### Defect formation energy and outward shift of the neighbours for point defects in crystals that contain indium

The table below gives calculated defect formation energy and outward shift of the neighbours for 10 point defects in crystals that contain indium, obtained with SevenNet-l3i5+D3(BJ) as implemented in SevenNet.

<table>
<tr><th>crystal</th><th>crystal structure</th><th>defect</th><th>defect formation energy (eV)</th><th>mean outward shift of neighbours (Å)</th></tr>
<tr><td>ScGaInN3</td><td>Imm2</td><td>Ga vacancy, −2.4% biaxial strain in the (001) plane, cell of 29 atoms</td><td>6.736</td><td>0.32</td></tr>
<tr><td>Al2InN3</td><td>Cm</td><td>Al vacancy (site 2 of 4), cell of 35 atoms</td><td>9.650</td><td>0.21</td></tr>
<tr><td>ScInN2</td><td>P4/mmm</td><td>Sc vacancy, cell of 31 atoms</td><td>7.325</td><td>0.14</td></tr>
<tr><td>AlIn2N3</td><td>P3m1</td><td>In vacancy (site 2 of 4), cell of 35 atoms</td><td>6.904</td><td>0.05</td></tr>
<tr><td>KInS2</td><td>R-3m</td><td>K vacancy, cell of 27 atoms</td><td>2.429</td><td>0.01</td></tr>
<tr><td>ScInO3</td><td>P6_3/mmc</td><td>O vacancy (4-fold site), cell of 29 atoms</td><td>4.925</td><td>−0.01</td></tr>
<tr><td>In2SeS</td><td>Cm</td><td>S-on-Se antisite (site 2 of 3), cell of 36 atoms</td><td>−0.257</td><td>−0.04</td></tr>
<tr><td>GaInSeS</td><td>P-6m2</td><td>Se vacancy, cell of 31 atoms</td><td>1.590</td><td>−0.19</td></tr>
<tr><td>In5AsP4</td><td>Cm</td><td>In vacancy (site 4 of 5), cell of 29 atoms</td><td>2.923</td><td>−0.22</td></tr>
<tr><td>GaInSe2</td><td>P-3m1</td><td>Ga vacancy, cell of 31 atoms</td><td>1.478</td><td>−0.58</td></tr>
</table>

The highest defect formation energy in the table belongs to the Al vacancy in Al2InN3 (9.650 eV), and the lowest to the S-on-Se antisite in In2SeS (−0.257 eV). In most cases, the entries with a larger outward shift of the neighbours are also those with a higher defect formation energy. The trend does not hold for the Ga vacancy in ScGaInN3 and the Sc vacancy in ScInN2. Although the Ga vacancy in ScGaInN3 has the larger outward shift of the neighbours of the two (0.32 Å versus 0.14 Å), its defect formation energy of 6.736 eV is lower than that of the Sc vacancy in ScInN2 (7.325 eV). The 4 crystals that contain nitrogen have a mean defect formation energy of 7.654 eV. For the remaining entries the mean is 2.181 eV.

Defect energies are given for neutral defects, with atoms exchanged with the pure elements.